Table of longitudinal speed of sound, shear modulus, volume per atom and Poisson's ratio for crystals of space group P2

For 9 crystals of space group P2 I calculated the longitudinal speed of sound, shear modulus, volume per atom and Poisson's ratio with MACE-MPA-0+D3(BJ), running the calculations in MACE 0.3.16. The table lists the results.

```
crystal     longitudinal speed of sound (km/s)  shear modulus (GPa)  volume per atom (Å³)  Poisson's ratio
In8As5P3                                   4.3                23.53                  27.6             0.34
AlGa5SbAs5                                 4.7                32.59                  23.7             0.30
K3Na3Sb2O8                                 4.7                20.28                  14.8             0.35
K5NaSb2O8                                  4.9                26.52                  16.1             0.30
La2TaNbO8                                  5.6                57.79                  13.8             0.32
ScTa2InO8                                  5.9                67.82                  12.0             0.32
Y2TaNbO8                                   6.1                64.99                  12.5             0.31
Sc2TaNbO8                                  6.7                66.78                  11.8             0.32
HfSi2SnO8                                  7.0                76.41                  11.1             0.32
```

I see a tendency for crystals with a larger volume per atom to have a lower longitudinal speed of sound, with some exceptions. K5NaSb2O8 has a larger volume per atom than K3Na3Sb2O8 (16.1 Å³ against 14.8 Å³), yet its longitudinal speed of sound is higher (4.9 km/s against 4.7 km/s).